# Crystals that contain gallium: density, maximum zone-centre phonon frequency without LO shift and longitudinal speed of sound

This table reports calculated density, maximum zone-centre phonon frequency without LO shift and longitudinal speed of sound for 14 crystals that contain gallium. The calculations were made with PET-MAD-S 1.6 in UPET. The column of mean atomic masses is derived from the formulas alone.

```
crystal	density (g/cm³)	mean atomic mass (u)	max. phonon at Γ, no LO shift (cm⁻¹)	longitudinal speed of sound (km/s)
Al5GaN6 (P31m)	3.777	24.1	725.41	9.7
ScAlGaN3 (P3m1)	5.281	30.6	740.65	9.1
AlGa3In2N6 (P31m)	6.090	45.8	740.60	6.9
YGa2InN4 (P2/m)	7.251	49.9	653.53	6.5
Ga5AsN4 (I-4m2)	6.041	48.0	645.85	6.3
GaInN2 (P3m1)	6.564	53.1	659.92	6.3
Lu4AlGaIn4N10 (Pm)	9.640	69.8	621.55	5.8
Al5Ga2As5P2 (R3m)	3.802	50.8	448.14	5.8
Ga2In4As3P3 (Cm)	5.047	76.4	327.72	4.6
Al3Ga2InSb6 (P31m)	4.894	88.8	314.11	4.2
Al3Ga3Ag2 (P-4m2)	6.350	63.2	249.84	3.9
Ga2InSb3 (Imm2)	5.559	103.3	212.90	3.8
AlGaBiSb (Pmm2)	5.784	106.9	311.52	3.7
GaInTeS2 (Imm2)	4.344	75.3	362.85	3.2
```

The table shows a general trend of higher maximum zone-centre phonon frequencies without LO shift in crystals with higher longitudinal speeds of sound. The tendency does not hold for Al3Ga3Ag2 and GaInTeS2. The longitudinal speed of sound is 3.9 km/s for Al3Ga3Ag2 and 3.2 km/s for GaInTeS2, so it is higher for Al3Ga3Ag2, whereas the maximum zone-centre phonon frequency without LO shift of Al3Ga3Ag2 (249.84 cm⁻¹) is lower than that of GaInTeS2 (362.85 cm⁻¹). Crystals that contain nitrogen, of which there are 7, average 683.93 cm⁻¹ in maximum zone-centre phonon frequency without LO shift, while the others average 318.15 cm⁻¹.